# Table of distance to the site's neighbours, maximum atomic spin moment and change in volume per atom for tin-doped crystals that contain cobalt

The following table gives distance to the site's neighbours, maximum atomic spin moment and change in volume per atom for 9 tin-doped crystals that contain cobalt, as calculated by the unnamed code at the r2SCAN level.

| crystal | crystal structure | defect | mean distance to neighbours (Å) | max. spin moment of an atom (μB) | change in volume (%) |
|---|---|---|---|---|---|
| Co3Si | P6_3/mmc | Sn-doped, cell of 24 atoms | 2.580 | 1.5 | 8.679 |
| Co | hcp | Sn-doped, cell of 36 atoms | 2.584 | 1.9 | 2.915 |
| FeCo2Si | Heusler | Sn-doped, cell of 32 atoms | 2.534 | 3.2 | 2.665 |
| CrCo2Si | Heusler | Sn-doped, cell of 32 atoms | 2.537 | 2.2 | 2.543 |
| AlFeCo2 | Heusler | Sn-doped, cell of 32 atoms | 2.525 | 3.0 | 2.111 |
| Al2CoAg | P4/mmm | Sn-doped, cell of 32 atoms | 2.581 | 0.8 | 2.021 |
| MnGaCo2 | Heusler | Sn-doped, cell of 32 atoms | 2.534 | 3.1 | 1.942 |
| GaFeCo2 | Heusler | Sn-doped, cell of 32 atoms | 2.528 | 3.0 | 1.914 |
| TiAlCo2 | Heusler | Sn-doped, cell of 32 atoms | 2.588 | 1.0 | 1.827 |

The largest distance to the site's neighbours in the table is that of Sn-doped TiAlCo2 (2.588 Å), the smallest that of Sn-doped AlFeCo2 (2.525 Å). In most cases, the larger the maximum atomic spin moment, the smaller the distance to the site's neighbours. Sn-doped FeCo2Si and Sn-doped AlFeCo2 do not follow this tendency. The maximum atomic spin moment of Sn-doped FeCo2Si is larger (3.2 μB vs. 3.0 μB), yet its distance to the site's neighbours is larger than that of Sn-doped AlFeCo2 (2.534 Å vs. 2.525 Å). The 3 crystals that contain iron have a mean distance to the site's neighbours of 2.529 Å. For the others, the mean is 2.567 Å.